Films with (100) faces and their calculated mean nearest-neighbour distance and minimum direct gap

The table below lists the mean nearest-neighbour distance and minimum direct gap of 11 films with (100) faces, all calculated with PBE in VASP.

| crystal | crystal structure | film | mean nearest-neighbour distance (Å) | minimum direct gap (eV) |
|---|---|---|---|---|
| NaAg4Br5(100) | C2/m | 12.0 Å | 2.7401 | 0.818 |
| NaLiC2(100) | Imm2 | 4.1 Å | 1.8050 | 3.911 |
| Al6Ga4Sb5As5(100) | – | 8 Å, Sb at the surface | 2.4983 | 0.593 |
| NaTaO3(100) | Cmcm | 14.4 Å | 1.9799 | 3.708 |
| Al3AsP2(100) | Pmn2_1 | 3.9 Å | 2.3263 | 2.311 |
| AlGa2As3(100) | Imm2 | 10.2 Å | 2.4696 | 1.204 |
| Cs2TeC2SN2(100) | – | 8 Å, Te at the surface | 1.8581 | 3.535 |
| YZnAsO(100) | P4/nmm | 4.0 Å | 2.2826 | 1.019 |
| Ga2O3(100) | C2/m | 6.1 Å | 1.8876 | 2.058 |
| Pb3TeSe2(100) | Immm | 8.9 Å | 2.9237 | 0.824 |
| Sc5AlN6(100) | C2/m | 14.1 Å | 2.1349 | 0.198 |

There is a general tendency for the minimum direct gap to be smaller where the mean nearest-neighbour distance is larger. AlGa2As3(100) and Sc5AlN6(100) run against this tendency. Although the mean nearest-neighbour distance of AlGa2As3(100) is larger, 2.4696 Å as against 2.1349 Å, its minimum direct gap (1.204 eV) is larger than that of Sc5AlN6(100) (0.198 eV). At one end of the range sits Pb3TeSe2(100), whose mean nearest-neighbour distance is 2.9237 Å, and at the other end sits NaLiC2(100), with 1.8050 Å.